Calculated values of Fermi velocity, elastic constant C13 and transverse speed of sound across crystals of space group P-3m1

What follows is a table of Fermi velocity, elastic constant C13 and transverse speed of sound for 9 crystals of space group P-3m1, computed with VASP at the PBEsol level.

\begin{tabular}{lrrr}
\hline
crystal & mean Fermi velocity (×10⁵ m/s) & C13 (GPa) & transverse speed of sound (km/s) \\
\hline
PdPtSe2 & 4.7 & 113 & 0.965 \\
CdAg2Au & 11.4 & 87 & 1.519 \\
InCu2Ag & 9.6 & 89 & 1.686 \\
CuAuGe2 & 10.3 & 75 & 1.714 \\
SnP & 4.9 & 38 & 1.873 \\
NiCu2Ag & 5.4 & 100 & 2.394 \\
KTiS2 & 2.9 & 36 & 3.457 \\
TaVC2 & 3.4 & 209 & 4.205 \\
CrMoC2 & 3.0 & 225 & 5.600 \\
\hline
\end{tabular}

- The Fermi velocity ranges from 2.9 ×10⁵ m/s for KTiS2 up to 11.4 ×10⁵ m/s for CdAg2Au.
- Across the table, crystals with a higher Fermi velocity tend to have a lower transverse speed of sound, although the trend is not strict.
- One departure from this trend is CuAuGe2: its Fermi velocity of 10.3 ×10⁵ m/s is higher than that of PdPtSe2 (4.7 ×10⁵ m/s), yet its transverse speed of sound, 1.714 km/s, is higher than the 0.965 km/s of PdPtSe2.